Films with (110) faces: ionisation energy and electron affinity

We report calculated ionisation energy and electron affinity for 11 films with (110) faces. Calculations used r2SCAN in VASP 6.6.1. Geometries were taken from a preceding PBEsol relaxation.

```json
[
  {"crystal": "GaP(110)", "crystal structure": "zinc blende", "film": "5.8 Å", "ionisation energy (eV)": 5.60, "electron affinity (eV)": 5.0},
  {"crystal": "CdS(110)", "crystal structure": "rock salt", "film": "17.2 Å", "ionisation energy (eV)": 5.14, "electron affinity (eV)": 4.8},
  {"crystal": "AlSb(110)", "crystal structure": "zinc blende", "film": "10.9 Å", "ionisation energy (eV)": 5.07, "electron affinity (eV)": 4.4},
  {"crystal": "GaAgSe2(110)", "crystal structure": "I-42d", "film": "6.3 Å", "ionisation energy (eV)": 5.98, "electron affinity (eV)": 4.4},
  {"crystal": "ZnSe(110)", "crystal structure": "zinc blende", "film": "12.0 Å", "ionisation energy (eV)": 5.95, "electron affinity (eV)": 3.6},
  {"crystal": "AgGaS2(110)", "crystal structure": "I-42d", "film": "4.0 Å", "ionisation energy (eV)": 6.49, "electron affinity (eV)": 3.6},
  {"crystal": "Na3Bi(110)", "crystal structure": "Fm-3m", "film": "16.1 Å", "ionisation energy (eV)": 3.30, "electron affinity (eV)": 3.2},
  {"crystal": "CaTe(110)", "crystal structure": "rock salt", "film": "20.0 Å", "ionisation energy (eV)": 4.48, "electron affinity (eV)": 2.8},
  {"crystal": "AlB2N3(110)", "crystal structure": "–", "film": "8 Å, Al at the surface", "ionisation energy (eV)": 2.82, "electron affinity (eV)": 2.5},
  {"crystal": "MgO(110)", "crystal structure": "rock salt", "film": "7.4 Å", "ionisation energy (eV)": 4.79, "electron affinity (eV)": 2.3},
  {"crystal": "NaBr(110)", "crystal structure": "rock salt", "film": "12.5 Å", "ionisation energy (eV)": 6.26, "electron affinity (eV)": 1.8}
]
```

AgGaS2(110) has the highest ionisation energy in the table (6.49 eV), and AlB2N3(110) has the lowest ionisation energy (2.82 eV). Within this table, electron affinity does not follow ionisation energy in any evident way. The 3 crystals that contain gallium have a mean ionisation energy of 6.02 eV, against 4.73 eV for the remainder.